The band gap, mean nearest-neighbour distance and formation energy shown here for 16 crystals of space group I4/mmm that contain chlorine come from PBE calculations run in VASP 6.6.1.

| crystal | band gap (eV) | mean nearest-neighbour distance (Å) | formation energy (eV/atom) |
|---|---|---|---|
| Na4BrCl3 | 4.708 | 2.85 | −1.7800 |
| Cs2Ca2Br5Cl | 4.420 | 3.07 | −2.1146 |
| K3ScCl4F2 | 4.261 | 2.47 | −2.3885 |
| Na2Li4CdCl8 | 4.161 | 2.68 | −1.6659 |
| Li3ScCl4F2 | 4.025 | 2.18 | −2.3630 |
| Rb5H4Cl | 2.848 | 2.93 | −0.4618 |
| K3Cd2Cl7 | 2.484 | 2.78 | −1.5333 |
| CaPb2Cl6 | 2.476 | 2.79 | −1.4382 |
| CdPb2Cl6 | 2.035 | 2.75 | −0.9777 |
| Cs2InBiBr4Cl2 | 0.949 | 3.10 | −1.3449 |
| Na3AuCl4 | 0.268 | 2.82 | −1.3276 |
| Sc2VS4Cl2 | 0.263 | 2.40 | −1.3423 |
| Cu3AuCl4 | 0.000 | 2.54 | −0.1120 |
| Li3AuCl4 | 0.000 | 2.58 | −1.3192 |
| Sc2MnS4Cl2 | 0.000 | 2.39 | −1.2725 |
| Ag3AuCl4 | 0.000 | 2.73 | −0.2832 |

Of the crystals in the table, 4 contain gold. Their mean band gap is 0.067 eV, while the remaining ones average 2.719 eV. The table shows a tendency for a larger band gap to go along with a lower formation energy. Not every pair follows this. For Rb5H4Cl, the band gap is larger than for Sc2VS4Cl2 (2.848 eV against 0.263 eV), but the formation energy is higher (−0.4618 eV/atom against −1.3423 eV/atom).